This brief covers 6 films with (10-10) faces. Their minimum direct gap and ionisation energy were calculated with PW91, run in SIESTA.

```
crystal         crystal structure                     film  minimum direct gap (eV)  ionisation energy (eV)
Rb2SnF6(10-10)              P-3m1                   10.7 Å                     4.91                     7.3
Zn3TeS2(10-10)                  –  10 Å, Te at the surface                     0.89                     4.2
BaNaP(10-10)                P-62m                   20.4 Å                     0.80                     1.7
KAgBr2(10-10)               P-3m1                    7.3 Å                     2.61                     5.5
ZnS(10-10)                      –   10 Å, S at the surface                     2.49                     6.1
ZnO(10-10)               wurtzite                   11.4 Å                     1.11                     6.0
```

The ionisation energy of Rb2SnF6(10-10) is the highest in the table, at 7.3 eV, and that of BaNaP(10-10) the lowest, at 1.7 eV. As a tendency, a higher ionisation energy goes with a larger minimum direct gap. Compare ZnS(10-10) with KAgBr2(10-10): the ionisation energy is 6.1 eV against 5.5 eV, so higher for ZnS(10-10), while the minimum direct gap of ZnS(10-10) is smaller, 2.49 eV against 2.61 eV.